The band gap and mean nearest-neighbour distance of 7 single layers were computed with PBE. GPAW 26.7.0 was used for all runs, and the table shows the results.

| crystal | band gap (eV) | mean nearest-neighbour distance (Å) |
|---|---|---|
| TaSbBr | 0.0 | 2.76 |
| Al3GaSe2S2 | 2.0 | 2.40 |
| B2CS | 1.4 | 1.71 |
| W2MoTeSe3S2 | 1.4 | 2.51 |
| Zn2IN | 0.7 | 2.16 |
| Hf2Ta2Te3SeS4 | 0.0 | 2.59 |
| Sc2GeTe3Se | 0.0 | 2.82 |

The band gap and the mean nearest-neighbour distance tend to move in opposite directions. A larger band gap usually comes with a smaller mean nearest-neighbour distance. An exception to the trend: Al3GaSe2S2 has a larger band gap than B2CS (2.0 eV against 1.4 eV), but a larger mean nearest-neighbour distance (2.40 Å against 1.71 Å). The mean nearest-neighbour distance ranges from 1.71 Å for B2CS to 2.82 Å for Sc2GeTe3Se.